Calculations with PBE in VASP 6.6.1 yield the maximum gap near the Fermi level, change in volume per atom and distance to the site's neighbours for 9 tungsten-doped crystals that contain oxygen. These values make up the table.

\begin{tabular}{lrrrrr}
\hline
crystal & crystal structure & defect & max. gap near the Fermi level (eV) & change in volume (\%) & mean distance to neighbours (Å) \\
\hline
LiIO3 & P6\_3 & W-doped, cell of 30 atoms & 3.3 & 1.9 & 1.8059 \\
ScGaO3 & R3c & W-doped, cell of 40 atoms & 3.0 & 1.3 & 2.1084 \\
LiTaO3 & R3c & W-doped, cell of 40 atoms & 2.9 & -0.2 & 1.9642 \\
Li2HfMoO6 & R3 & W-doped, cell of 40 atoms & 2.5 & 0.0 & 1.9421 \\
ScGaIn2O6 & R3 & W-doped, cell of 40 atoms & 2.4 & 0.0 & 2.1170 \\
K2TaNbO6 & P4mm & W-doped, cell of 40 atoms & 1.6 & -1.7 & 1.9611 \\
TaNbO5 & Pm & W-doped, cell of 28 atoms & 1.6 & -0.4 & 1.9599 \\
TaSbO5 & Pm & W-doped, cell of 28 atoms & 1.1 & 1.0 & 1.9573 \\
In2O3 & R-3c & W-doped, cell of 30 atoms & 0.7 & 2.9 & 2.0004 \\
\hline
\end{tabular}

Within this set, knowing the change in volume per atom of a crystal says little about its maximum gap near the Fermi level. At 2.9 %, the change in volume per atom of W-doped In2O3 is the largest in the table. At the other end stands W-doped K2TaNbO6, with -1.7 %.